Here are 8 crystals of space group P3m1 that contain carbon with their lattice parameter a and density of states near the Fermi level, all calculated with LDA in VASP.

| crystal | a (Å) | DOS within 0.2 eV of the Fermi level (states/eV per atom) |
|---|---|---|
| TaSi3C4 | 3.12 | 0.297 |
| TaVCN | 2.87 | 0.634 |
| HfTi2CN2 | 3.06 | 0.347 |
| HfTa3Al2C2 | 3.09 | 0.322 |
| GeSn4C3 | 3.67 | 0.237 |
| Nb2MoCN2 | 3.09 | 0.518 |
| Zr3HfAl2C2 | 3.26 | 0.334 |
| HfMoCO | 2.94 | 0.390 |

The lattice parameter a ranges from 2.87 Å for TaVCN up to 3.67 Å for GeSn4C3. The lattice parameter a and the density of states near the Fermi level mostly run against each other. A larger lattice parameter a usually comes with a lower density of states near the Fermi level. Against this tendency, Nb2MoCN2 has a larger lattice parameter a than HfTi2CN2 (3.09 Å against 3.06 Å) and yet a higher density of states near the Fermi level (0.518 states/eV per atom against 0.347 states/eV per atom). Compare HfTi2CN2 and Nb2MoCN2. Their lattice parameter a is nearly equal, 3.06 Å against 3.09 Å, yet the density of states near the Fermi level is 0.347 states/eV per atom for the one and 0.518 states/eV per atom for the other.